### Point defects in crystals that contain copper and their distance to the site's neighbours and change in volume per atom

We calculated the distance to the site's neighbours and change in volume per atom of 15 point defects in crystals that contain copper. The method was PET-MAD-S 1.6. The calculations ran in UPET 0.3.1.

| crystal | crystal structure | defect | mean distance to neighbours (Å) | change in volume (%) |
|---|---|---|---|---|
| La2CuSi3 | P-6m2 | Sr-doped, cell of 24 atoms | 3.2636 | 0.675 |
| LaCu5 | P6/mmm | 25% Hf | 3.0539 | -2.853 |
| Al4CuRh | I422 | Zn-doped, cell of 24 atoms | 2.9827 | 0.479 |
| LuCu5 | I-4m2 | Y-doped, −2% biaxial strain in the (001) plane, cell of 24 atoms | 2.9098 | 0.760 |
| Ta2Cu3Ag | P3m1 | 25% W | 2.7972 | -1.526 |
| Cu3Sn | Pmmn | 8.33% Ag | 2.7912 | 3.142 |
| ZrCuSiAs | P4/nmm | 25% Ni | 2.7079 | -1.118 |
| Cu3Se2 | P-42_1m | Li-doped, cell of 30 atoms | 2.5682 | 0.297 |
| InCuSe2 | I-42d | Ir-doped, cell of 32 atoms | 2.4120 | -1.807 |
| BaCu2Se2 | I4/mmm | S-doped, cell of 25 atoms | 2.3660 | -1.089 |
| Cu2ZnSnS4 | I-4 | Ga-doped, cell of 32 atoms | 2.3217 | 0.360 |
| Cu2S | P4_32_12 | 25% P | 2.2804 | -0.269 |
| AlCuSe2 | I-42d | Be-doped, cell of 32 atoms | 2.2547 | -1.714 |
| LiCuOs2O6 | R32 | Ni-doped, cell of 40 atoms | 1.9824 | -0.479 |
| Cu2O | Pn-3m | 25% N | 1.8074 | -0.859 |

Sr-doped La2CuSi3 has the largest distance to the site's neighbours, with 3.2636 Å. Cu2O with 25% N has the smallest, with 1.8074 Å. There is no clear link between the distance to the site's neighbours and the change in volume per atom in this set. Ta2Cu3Ag with 25% W and Cu3Sn with 8.33% Ag have nearly the same distance to the site's neighbours: 2.7972 Å and 2.7912 Å. Their changes in volume per atom differ clearly: -1.526 % and 3.142 %.